**The densities of crystals that contain gold**

For 8 crystals that contain gold, the following table gives the densities as calculated with PBEsol in VASP. The column for mean atomic mass comes from the formula alone and not from the calculations.

```
crystal       structure  mean atomic mass (u)  density (g/cm³)
AgAuTe4            P2/c                 135.9            8.393
Ag3Au5Sn8          C2/m                 141.1           10.422
K4AgAuSb2          C2/m                  88.1            4.449
Cu4AuSn              C2                  95.0           11.271
In2AgAu11Sn2     I4/mmm                 171.3           15.655
Au6SbAsS6            R3                 112.2            8.908
CuAu3              Cmmm                 163.6           17.200
Au3Pd2             C2/m                 160.8           16.731
```

The density ranges from 4.449 g/cm³ for K4AgAuSb2 to 17.200 g/cm³ for CuAu3. In most cases, a crystal with a higher density also has a higher mean atomic mass.

Compared with AgAuTe4, Cu4AuSn has a higher density, 11.271 g/cm³ against 8.393 g/cm³, but a mean atomic mass that is lower, 95.0 u against 135.9 u. The lower density of AgAuTe4 compared with Cu4AuSn comes entirely from volume. Each atom of AgAuTe4 occupies 26.88 Å³, each atom of Cu4AuSn only 13.99 Å³, and this outweighs the heavier atoms of AgAuTe4.